Calculations with PBE, performed in the unnamed code, provide the band gap and mean nearest-neighbour distance of the 9 crystals of space group P6_3/mmc that contain arsenic gathered in the following table.

| crystal | band gap (eV) | mean nearest-neighbour distance (Å) |
|---|---|---|
| Ca3BAsO3 | 2.22 | 1.979 |
| Sr3BAsO3 | 1.91 | 2.073 |
| Ba3BAsO3 | 1.54 | 2.172 |
| LaAs | 0.19 | 3.011 |
| Sr4Au3PtAs4 | 0.00 | 2.816 |
| SrAuAs | 0.00 | 2.868 |
| Rb3As | 0.00 | 3.569 |
| Sr4AuPt3As4 | 0.00 | 2.780 |
| SrPtAs | 0.00 | 2.775 |

Of all entries, Rb3As shows the largest mean nearest-neighbour distance and Ca3BAsO3 the smallest. A larger band gap generally goes along with a smaller mean nearest-neighbour distance in this set. Not every pair follows this pattern. Although LaAs has a larger band gap than Sr4AuPt3As4, 0.19 eV versus 0.00 eV, its mean nearest-neighbour distance of 3.011 Å is larger than that of Sr4AuPt3As4, which is 2.780 Å.